## Volume per atom, Young's modulus and Poisson's ratio for a set of crystals that contain iron

For 15 crystals that contain iron, the volume per atom, Young's modulus and Poisson's ratio given here were calculated with MACE-MPA-0, using MACE 0.3.16.

```
crystal      structure  volume per atom (Å³)  Young's modulus (GPa)  Poisson's ratio
Al2FeCo4W         R-3m                 12.12                    172             0.38
Fe2Co2Pd           R3m                 12.58                    154             0.35
Sc2FeBiO6           R3                 12.79                    153             0.34
TaFe3            Fm-3m                 12.99                    202             0.33
Fe3Ni2Pt          Cmmm                 12.34                    198             0.32
FePdSi2           P2_1                 12.21                    213             0.31
Fe2Mo2N         P4/mmm                 12.00                    233             0.31
AlFe2W         Heusler                 12.42                    276             0.31
Fe3CoNi6Pt2         Pm                 12.10                    230             0.31
MnFe2Ni7Pd2       Pmm2                 12.13                    231             0.29
Fe3CoNi8          Pmmm                 11.18                    262             0.29
MnFe2Co           Pmmm                 11.62                    214             0.28
Ba2TaFeO6       P4/mmm                 13.94                    204             0.26
Mg3FeS8            R-3                 17.69                    104             0.25
LaFePtSi2        I-4m2                 17.37                    171             0.25
```

The volume per atom ranges from 11.18 Å³ for Fe3CoNi8 to 17.69 Å³ for Mg3FeS8. The Young's modulus and the volume per atom tend to move in opposite directions: a higher Young's modulus usually comes with a smaller volume per atom. For AlFe2W (Young's modulus 276 GPa, volume per atom 12.42 Å³) and MnFe2Co (Young's modulus 214 GPa, volume per atom 11.62 Å³), the tendency fails: the higher Young's modulus belongs to AlFe2W, yet its volume per atom is larger. Ba2TaFeO6 and Al2FeCo4W form a further exception. The Young's modulus of Ba2TaFeO6 is higher (204 GPa versus 172 GPa), while its volume per atom (13.94 Å³) is larger than that of Al2FeCo4W (12.12 Å³). Al2FeCo4W and LaFePtSi2 differ little in Young's modulus (172 GPa and 171 GPa) but clearly in volume per atom (12.12 Å³ and 17.37 Å³).